### Calculated values of ionisation energy, surface energy and band gap for films that contain hydrogen

Calculations with r2SCAN in the unnamed plane-wave code gave the ionisation energy, surface energy and band gap of 11 films that contain hydrogen, which are listed in the table.

```
crystal          crystal structure    film  ionisation energy (eV)  surface energy (J/m²)  band gap (eV)
CdHClO(11-20)               P6_3mc   5.5 Å                     7.6                  0.502            3.5
H4NF(10-10)                 P6_3mc  11.3 Å                     7.1                  0.199            6.4
Li2HIO(001)                   Pnma   9.7 Å                     6.0                  0.242            4.4
Li2HCl(10-10)                 R-3m   4.8 Å                     5.9                  0.351            4.2
LiH(110)                 rock salt   5.7 Å                     4.7                  0.763            3.9
SrCdSnH2(11-20)               P3m1   7.1 Å                     4.4                  0.555            0.9
NaHO(010)                   P2_1/m   6.7 Å                     4.4                  0.514            3.3
NaH(110)                 rock salt  11.9 Å                     4.3                  0.529            3.4
BaH2(010)                     Pnma   8.2 Å                     4.0                  0.518            3.2
LaH3(110)                    Fm-3m   7.8 Å                     3.1                  0.753            1.5
Li4HN(001)                  I4_1/a   4.9 Å                     2.6                  0.837            1.4
```

Across the table, the ionisation energy ranged from 2.6 eV for Li4HN(001) to 7.6 eV for CdHClO(11-20). A higher ionisation energy tended to go with a larger band gap.

SrCdSnH2(11-20) (ionisation energy 4.4 eV, band gap 0.9 eV) and BaH2(010) (ionisation energy 4.0 eV, band gap 3.2 eV) did not fit: the crystal with the higher ionisation energy had the smaller band gap. Likewise, CdHClO(11-20) showed the higher ionisation energy (7.6 eV, compared with 6.0 eV for Li2HIO(001)), while its band gap was smaller (3.5 eV, compared with 4.4 eV). The 3 crystals that contain oxygen had a mean ionisation energy of 6.0 eV. The others had a mean of 4.5 eV.